## Table of band gap and lattice parameter a: crystals with the cubic perovskite structure

The following table gives band gap and lattice parameter a for 7 crystals with the cubic perovskite structure. These are calculated values, obtained with VASP 6.6.1 at the r2SCAN+D3(BJ) level. The mean atomic mass column comes from the formula alone and involves no calculation.

| crystal | band gap (eV) | a (Å) | mean atomic mass (u) |
|---|---|---|---|
| RbPbCl3 | 2.3 | 5.6031 | 79.8 |
| CsPbF3 | 3.1 | 4.8161 | 79.4 |
| CsCdCl3 | 2.5 | 5.2314 | 70.3 |
| RbCdCl3 | 2.5 | 5.1905 | 60.8 |
| SiPbO3 | 2.4 | 3.6853 | 56.7 |
| CsSrF3 | 7.2 | 4.7524 | 55.5 |
| CsCaF3 | 8.1 | 4.5087 | 46.0 |

On the whole, crystals with a higher mean atomic mass have a smaller band gap. This does not hold for every pair. CsPbF3 has the higher mean atomic mass (79.4 u against 56.7 u for SiPbO3), yet its band gap is larger: 3.1 eV against 2.4 eV. CsCaF3 shows the largest band gap in the table, at 8.1 eV, whilst RbPbCl3 shows the smallest, at 2.3 eV. Splitting the table, the 3 crystals that contain fluorine give a mean band gap of 6.1 eV and the others 2.4 eV.